**Calculated formation energy and density of states near the Fermi level of crystals that contain zirconium**

This table holds calculated formation energy and density of states near the Fermi level for 12 crystals that contain zirconium. The calculations used r2SCAN and were run in VASP. The mean atomic mass needs no calculation. It is fixed by the formula.

```
crystal              formation energy (eV/atom)  mean atomic mass (u)  DOS within 0.2 eV of the Fermi level (states/eV per atom)
ZrNb2 (cubic Laves)                       0.050                 92.35                                                       1.87
ZrZn2 (cubic Laves)                      −0.323                 73.99                                                       1.24
ZrNiSi2 (Pmc2_1)                         −0.401                 51.52                                                       0.54
Zr2HfNiSi4 (Pm)                          −0.617                 66.50                                                       0.51
ZrTiSi (R3m)                             −0.286                 55.73                                                       0.44
Zr2HfTiN2 (Pm)                           −1.406                 72.80                                                       0.43
ZrTi3N4 (Cmmm)                           −1.928                 36.36                                                       0.41
ZrHfTi2N4 (I-4m2)                        −1.943                 52.68                                                       0.39
ZrNb2N3 (I4/mmm)                         −1.442                 53.18                                                       0.35
CaZrPd4P4 (C2/m)                         −0.823                 68.09                                                       0.31
ZrNbC2 (Pmmn)                            −0.896                 52.04                                                       0.30
Zr3O2 (R-3c)                             −2.333                 61.13                                                       0.19
```

The density of states near the Fermi level and the formation energy tend to increase together in this table. Compare ZrTi3N4 with CaZrPd4P4. The density of states near the Fermi level is 0.41 states/eV per atom for ZrTi3N4 and 0.31 states/eV per atom for CaZrPd4P4. The formation energy is −1.928 eV/atom for ZrTi3N4 and −0.823 eV/atom for CaZrPd4P4, so ZrTi3N4 has the lower formation energy despite its higher density of states near the Fermi level. The density of states near the Fermi level ranges from 0.19 states/eV per atom for Zr3O2 to 1.87 states/eV per atom for ZrNb2.